The mean nearest-neighbour distance, shear modulus and longitudinal speed of sound shown for the following 8 crystals of four elements were obtained by calculation, with SevenNet-0 as the method and SevenNet 0.13.0 as the code. Unlike the other columns, the mean atomic mass is taken from the formula, not calculated. The calculations do not settle whether these crystals can all be made, and some are purely hypothetical.

```
crystal,mean nearest-neighbour distance (Å),mean atomic mass (u),shear modulus (GPa),longitudinal speed of sound (km/s)
MgZnGa4O8 (F-43m),2.00,35.5,64.03,6.7
Y2SiGeO7 (Cm),1.80,35.5,49.45,6.8
K2TaSbO6 (Fm-3m),2.17,47.7,105.87,6.9
Y4BrCl3O4 (I4mm),2.53,50.5,21.60,3.7
Sr2RuPbO6 (P4/mmm),2.20,58.0,48.15,5.2
MgZnSn2As4 (Ama2),2.54,78.3,14.04,3.7
TiPtSiGe (Pm),2.57,85.9,31.78,4.5
Al2Ga3InSb6 (P3m1),2.71,92.4,15.09,3.6
```

Among these crystals, K2TaSbO6 has the highest longitudinal speed of sound (6.9 km/s) and Al2Ga3InSb6 the lowest (3.6 km/s). On the whole, the shear modulus and the longitudinal speed of sound rise together: a higher shear modulus mostly goes with a higher longitudinal speed of sound.

For MgZnGa4O8 and Y2SiGeO7, the relation is reversed. The shear modulus of MgZnGa4O8 is higher (64.03 GPa against 49.45 GPa), but its longitudinal speed of sound is lower (6.7 km/s against 6.8 km/s). The 5 crystals that contain oxygen have a mean longitudinal speed of sound of 5.9 km/s, while the others have a mean of 3.9 km/s.